## Table of calculated bulk modulus, Debye temperature, minimum optical phonon frequency and shear modulus: crystals of space group Pm-3m

For 16 crystals of space group Pm-3m, the bulk modulus, Debye temperature, minimum optical phonon frequency and shear modulus were calculated with PBEsol, using the unnamed plane-wave code. The results are given in the table below.

```
crystal   bulk modulus (GPa)  elastic Debye temperature (K)  min. optical phonon at Γ (cm⁻¹)  shear modulus (GPa)
NbV3C4                 319.8                            916                           214.51               223.83
V3CdN                  212.7                            380                           147.42                51.11
Ta3AlC                 220.5                            159                           133.69                17.04
Hf3CdN4                253.4                            505                           107.67               149.72
Ti4CN3                 294.6                            993                           279.53               220.08
HfTa3CN3               336.1                            510                           106.05               172.12
LaB6                   180.5                            806                           186.24               134.68
ZrHf3N4                281.8                            536                           145.99               164.92
HfV3C4                 291.9                            773                           176.64               203.59
HfTi3CN3               286.3                            782                           202.21               204.20
Hf3CuN4                268.6                            521                            87.36               151.11
Ti4BN3                 270.6                            924                           274.05               187.44
La3ZrO                  69.0                            246                            83.28                32.55
NbSi3N4                206.1                            609                          -321.95                75.12
ZrV3C4                 285.3                            865                           175.70               195.46
Ti3AlC                 163.6                            685                           227.13               108.19
```

The Debye temperature and the minimum optical phonon frequency mostly move in the same direction. A crystal with a higher Debye temperature usually also has a higher minimum optical phonon frequency. Compare NbSi3N4 and V3CdN: the Debye temperature is higher for NbSi3N4 (609 K as opposed to 380 K), yet the minimum optical phonon frequency of NbSi3N4 is lower, at -321.95 cm⁻¹ against 147.42 cm⁻¹. A negative entry among the phonon frequencies should be read as an imaginary frequency. It indicates that the structure is not stable in this form.